**Computed minimum direct gap and effective electron mass for a set of crystals of space group I-4**

Using GPAW 26.7.0 with local orbitals at the PBEsol level, the minimum direct gap and effective electron mass were computed for 6 crystals of space group I-4, and the table below reports them. Before these calculations, the crystal structures had been relaxed with a different method, r2SCAN.

```
crystal     minimum direct gap (eV)  electron mass (mₑ)
InAsS4                        2.230                 0.9
GaAsS4                        2.017                 0.8
ZrAlAgTe4                     1.184                 0.6
TiAlAgTe4                     0.941                 0.8
LiGa2CuSe4                    0.884                 0.1
AlAgSnTe4                     0.783                 0.4
```

The largest effective electron mass in this set belongs to InAsS4 (0.9 mₑ), and the smallest effective electron mass belongs to LiGa2CuSe4 (0.1 mₑ). In general, a larger minimum direct gap goes along with a larger effective electron mass in these crystals, with some exceptions. The comparison between ZrAlAgTe4 and TiAlAgTe4 departs from this pattern, since ZrAlAgTe4 has the larger minimum direct gap, 1.184 eV against 0.941 eV, while its effective electron mass is smaller, 0.6 mₑ against 0.8 mₑ.